For 6 crystals that contain tantalum, the Fermi velocity and density of states near the Fermi level were calculated with r2SCAN using GPAW. The results are given below. The geometries used here had been relaxed with LDA. The column of mean atomic mass follows from composition alone.

| crystal | structure | mean atomic mass (u) | mean Fermi velocity (×10⁵ m/s) | DOS within 0.2 eV of the Fermi level (states/eV per atom) |
|---|---|---|---|---|
| TaNbC2 | P4/mmm | 74.47 | 9.3 | 0.31 |
| TaVF | Cm | 83.63 | 4.3 | 0.44 |
| TaNiSi | half-Heusler | 89.24 | 4.1 | 0.67 |
| TaC | zinc blende | 96.48 | 7.7 | 0.31 |
| Ta3Mo | P4/mmm | 159.70 | 5.8 | 1.04 |
| TaRe | Cmmm | 183.58 | 7.5 | 0.45 |

In most cases, a higher Fermi velocity goes with a lower density of states near the Fermi level. The tendency does not hold for Ta3Mo and TaVF. Although Ta3Mo has the higher Fermi velocity, 5.8 ×10⁵ m/s compared with 4.3 ×10⁵ m/s, its density of states near the Fermi level of 1.04 states/eV per atom is higher than the 0.44 states/eV per atom of TaVF.